Calculation record: effective hole mass, Young's modulus and mean nearest-neighbour distance of crystals that contain chlorine

This table contains 8 crystals that contain chlorine. For each, the effective hole mass, Young's modulus and mean nearest-neighbour distance were calculated with r2SCAN in the unnamed code.

| crystal | structure | hole mass (mₑ) | Young's modulus (GPa) | mean nearest-neighbour distance (Å) |
|---|---|---|---|---|
| CsPbCl3 | cubic perovskite | 0.21 | 27.6 | 3.07 |
| TlCl | rock salt | 0.48 | 18.4 | 3.22 |
| Cu4Br3Cl | P-43m | 0.72 | 30.9 | 2.37 |
| Cu4BrCl3 | P-43m | 0.91 | 28.5 | 2.34 |
| K4I3Cl | Pm-3m | 1.16 | 18.2 | 3.47 |
| Cs2PtI2Cl2 | Cmmm | 1.96 | 14.9 | 2.76 |
| CoPtCl6 | R-3 | 2.23 | 63.5 | 2.36 |
| Rb3Mo2Cl9 | P6_3/mmc | 3.42 | 19.5 | 2.65 |

Crystals with a higher Young's modulus tend to have a smaller mean nearest-neighbour distance. TlCl and Cs2PtI2Cl2 depart from this tendency. The Young's modulus of TlCl is higher (18.4 GPa against 14.9 GPa), but its mean nearest-neighbour distance is larger (3.22 Å against 2.76 Å). The Young's modulus ranges from 14.9 GPa for Cs2PtI2Cl2 to 63.5 GPa for CoPtCl6.